### Crystals of space group P-4m2: calculated Drude plasma energy, mean nearest-neighbour distance and c-axis product of resistivity and mean free path

The table lists Drude plasma energy, mean nearest-neighbour distance and c-axis product of resistivity and mean free path for 8 crystals of space group P-4m2. All values were calculated with PBE in VASP.

| crystal | Drude plasma energy (eV) | mean nearest-neighbour distance (Å) | c-axis product of resistivity and mean free path (×10⁻¹⁶ Ω m²) |
|---|---|---|---|
| TiAlSb2 | 1.7 | 2.719 | 48.9 |
| TiAlAs2 | 2.2 | 2.502 | 35.5 |
| TiAlP2 | 2.4 | 2.402 | 26.4 |
| TiAlN2 | 3.7 | 1.943 | 24.6 |
| TaSiC2 | 4.6 | 1.977 | 14.6 |
| NbSiC2 | 4.5 | 1.974 | 13.4 |
| MoSiC2 | 5.3 | 1.948 | 9.3 |
| WSiC2 | 5.6 | 1.952 | 8.6 |

Where the Drude plasma energy is higher, the c-axis product of resistivity and mean free path is usually smaller. The tendency does not hold for TaSiC2 and NbSiC2. TaSiC2 has a higher Drude plasma energy (4.6 eV vs. 4.5 eV). Its c-axis product of resistivity and mean free path is nonetheless larger (14.6 ×10⁻¹⁶ Ω m² vs. 13.4 ×10⁻¹⁶ Ω m²). The mean Drude plasma energy is 2.5 eV among the 4 crystals that contain titanium. It is 5.0 eV among the others. For the Drude plasma energy, TiAlSb2 marks the low end of the table and WSiC2 the high end.